# Crystals of space group P-1 that contain oxygen, calculated lattice parameter c, lattice parameter b and Young's modulus

For 11 crystals of space group P-1 that contain oxygen, the lattice parameter c, lattice parameter b and Young's modulus were calculated with rigid-ion Morse in LAMMPS 22 Jul 2025. The values are given below.

| crystal | c (Å) | b (Å) | Young's modulus (GPa) |
|---|---|---|---|
| Al2SiO5 | 7.827 | 7.1135 | 289 |
| Li2TiCoO4 | 5.864 | 5.9644 | 177 |
| ZrTiSiSnO8 | 5.512 | 5.5389 | 315 |
| MgGe2O5 | 6.914 | 5.5137 | 154 |
| ZnGe2O5 | 6.985 | 5.4641 | 172 |
| TiSiSn2O8 | 5.495 | 5.4407 | 317 |
| SiGeSn2O8 | 5.447 | 5.3781 | 335 |
| Li4GeO4 | 7.672 | 5.3038 | 86 |
| SiGe2SnO8 | 5.349 | 5.3036 | 367 |
| Si2GeSnO8 | 5.233 | 5.3027 | 354 |
| ZrGe2SnO8 | 4.984 | 4.9395 | 339 |

SiGe2SnO8 has the highest Young's modulus (367 GPa) and Li4GeO4 the lowest Young's modulus (86 GPa). A tendency is seen for the Young's modulus to be lower in crystals whose lattice parameter c is larger. Al2SiO5 and MgGe2O5 run against this. Al2SiO5 has the larger lattice parameter c (7.827 Å against 6.914 Å), but its Young's modulus, 289 GPa, is higher than the 154 GPa of MgGe2O5. The 6 crystals that contain tin have a mean Young's modulus of 338 GPa, the others one of 176 GPa.